The table below gives the lattice parameter b, lattice parameter a and density of 7 crystals of space group P2. All values were obtained from CHGNet 0.3.0+D3(BJ) calculations carried out in the chgnet package. These calculations cannot establish whether every crystal considered here can actually be synthesised. Some are known only as hypothetical structures.

<table>
<tr><th>crystal</th><th>b (Å)</th><th>a (Å)</th><th>density (g/cm³)</th></tr>
<tr><td>AlCuW2O8</td><td>5.596</td><td>4.57</td><td>7.60</td></tr>
<tr><td>ScCuW2O8</td><td>5.776</td><td>4.79</td><td>7.18</td></tr>
<tr><td>InCuW2O8</td><td>5.855</td><td>4.83</td><td>7.78</td></tr>
<tr><td>LaYTaNbO8</td><td>5.589</td><td>5.18</td><td>6.66</td></tr>
<tr><td>HfTi2GeO8</td><td>5.412</td><td>5.40</td><td>5.51</td></tr>
<tr><td>ZrHfSiO6</td><td>6.397</td><td>5.69</td><td>3.50</td></tr>
<tr><td>ZrTiCl8</td><td>7.087</td><td>6.05</td><td>2.82</td></tr>
</table>

Values of the lattice parameter a range from 4.57 Å for AlCuW2O8 to 6.05 Å for ZrTiCl8. The density broadly decreases as the lattice parameter a increases across the table. The comparison of InCuW2O8 with AlCuW2O8 runs counter to this trend. Although InCuW2O8 has the larger lattice parameter a of the two (4.83 Å against 4.57 Å), its density is higher (7.78 g/cm³ against 7.60 g/cm³).